Here we look at 6 sheets that contain oxygen. For each one, PBE+rVV10L calculations in VASP gave the ionisation energy, band gap and electron affinity shown in the table. All structures had first been relaxed with a separate method, PBE+D3(BJ).

| crystal | form | ionisation energy (eV) | band gap (eV) | electron affinity (eV) |
|---|---|---|---|---|
| SnO2 | 2 layers | 8.315 | 2.224 | 6.091 |
| SbBrO | 2 layers | 6.625 | 1.559 | 5.066 |
| SnO | single layer | 5.437 | 2.985 | 2.452 |
| PbO | single layer | 4.777 | 2.650 | 2.127 |
| NaBH4O4 | 2 layers | 5.825 | 4.586 | 1.239 |
| MgH2O2 | 3 layers | 4.455 | 3.328 | 1.127 |

Start with the extremes: the electron affinity is largest for SnO2, at 6.091 eV, and smallest for MgH2O2, at 1.127 eV. There is a clear tendency in the table. Crystals whose ionisation energy is higher usually have an electron affinity that is larger. SnO and NaBH4O4 break the rule: NaBH4O4 has a higher ionisation energy (5.825 eV against 5.437 eV) and still a smaller electron affinity (1.239 eV against 2.452 eV).